### A comparison of mean nearest-neighbour distance, work function and density of states near the Fermi level in films that contain gallium

The 11 films that contain gallium considered here were each calculated with PBE, using the unnamed code, and their mean nearest-neighbour distance, work function and density of states near the Fermi level are collected in the table.

```
crystal	crystal structure	film	mean nearest-neighbour distance (Å)	work function (eV)	DOS within 0.2 eV of the Fermi level (states/eV per atom)
Ti2AlGa(110)	–	8 Å, Ga at the surface	2.7833	3.936	0.973
LaGa2Ni(100)	Cmmm	6.4 Å	2.6019	3.634	0.901
SrZrGa2Ag2(100)	Imm2	6.4 Å	2.7503	3.323	0.876
SrAl2GaSi(11-20)	P-3m1	4.2 Å	2.6629	3.735	0.796
Li4GaNi5(110)	P4/m	17.5 Å	2.4510	3.386	0.630
GaBi(100)	P4/nmm	11.7 Å	2.8957	4.165	0.460
Al5GaCo(001)	–	13 Å, Ga at the surface	2.6030	4.120	0.450
YTaGa6(100)	I4mm	10.0 Å	2.7865	3.945	0.448
GaAg2Sn(11-20)	P-6m2	4.8 Å	2.7534	4.350	0.442
ZrGa3(100)	I4/mmm	10.0 Å	2.7515	4.002	0.404
GaPt(001)	P2_13	7.5 Å	2.5656	4.655	0.322
```

Of all entries, Ti2AlGa(110) has the highest density of states near the Fermi level and GaPt(001) the lowest density of states near the Fermi level, at 0.973 states/eV per atom and 0.322 states/eV per atom respectively. The data suggest an inverse tendency: where the work function is larger, the density of states near the Fermi level is usually lower. An exception is Ti2AlGa(110). Its work function (3.936 eV) is larger than that of Li4GaNi5(110) (3.386 eV), yet its density of states near the Fermi level, 0.973 states/eV per atom, is higher than the 0.630 states/eV per atom of Li4GaNi5(110). A comparison of Ti2AlGa(110) and YTaGa6(100) shows that a nearly equal work function (3.936 eV, 3.945 eV) can go with a clearly different density of states near the Fermi level (0.973 states/eV per atom, 0.448 states/eV per atom).